Listed below are the interlayer binding energy, minimum direct gap, mean nearest-neighbour distance and layer spacing of 6 sheets that contain selenium. None of the values is taken from experiment: each was calculated with LDA, with SIESTA 5.4.2 used for the runs.

```
crystal                         form  binding energy of the two layers (J/m²)  minimum direct gap (eV)  mean nearest-neighbour distance (Å)  layer spacing (Å)
Bi2TeSe2        parallel, Se over Te                                    0.331                      0.7                                2.940              9.547
Ga2TeSe      turned 180°, Te over Ga                                    0.183                      0.9                                2.490              8.079
ZnSnSe2   parallel, Se over a hollow                                    0.259                      0.8                                2.559              7.747
MoSe2           parallel, Se over Se                                    0.136                      1.6                                2.527              7.075
PtSe2        turned 180°, Se over Se                                    0.204                      1.0                                2.507              6.200
MoSeS         turned 180°, S over Mo                                    0.327                      1.2                                2.435              6.172
```

On the whole, a larger layer spacing is accompanied by a smaller minimum direct gap, though some exceptions occur. The trend does not hold for Ga2TeSe and ZnSnSe2: although Ga2TeSe has the larger layer spacing of the two (8.079 Å against 7.747 Å), its minimum direct gap of 0.9 eV is larger than the 0.8 eV of ZnSnSe2. The largest minimum direct gap in the table is found for MoSe2, at 1.6 eV, and the smallest minimum direct gap for Bi2TeSe2, at 0.7 eV.